18 crystals of space group Pa-3. Columns: volume per atom and density. Values calculated with PET-OMAD-S, run in UPET. Mean atomic mass: taken from the formula, not computed.

```
crystal	volume per atom (Å³)	density (g/cm³)	mean atomic mass (u)
GeO2	8.7	6.65	35
SiSb2	24.3	6.20	91
PtN2	9.2	13.43	74
GaP	18.4	4.54	50
SiAs2	18.3	5.39	59
WP2	16.9	8.07	82
WSb2	24.4	9.69	142
NiSe2	16.5	7.26	72
PdS2	16.8	5.63	57
CuSe2	18.4	6.68	74
MgF2	10.1	3.41	21
SiP2	15.3	3.26	30
SnTe2	34.8	5.94	125
MgH2	9.1	1.59	9
HgSe2	25.0	7.94	120
PtP2	15.4	9.24	86
RuS2	14.5	6.32	55
PtBi2	25.3	13.43	204
```

Group series SiP2 3.26 g/cm³, SiAs2 5.39 g/cm³, SiSb2 6.20 g/cm³: density goes up at each step. In most rows a higher mean atomic mass goes with a higher density. SnTe2 and PtN2 go against the trend. Mean atomic mass: 125 u and 74 u. Density: 5.94 g/cm³ and 13.43 g/cm³, so the density of SnTe2 is lower. Density of SnTe2 is below that of PtN2 while its atoms are heavier. Explanation: more volume per atom, 34.8 Å³ for SnTe2 and 9.2 Å³ for PtN2.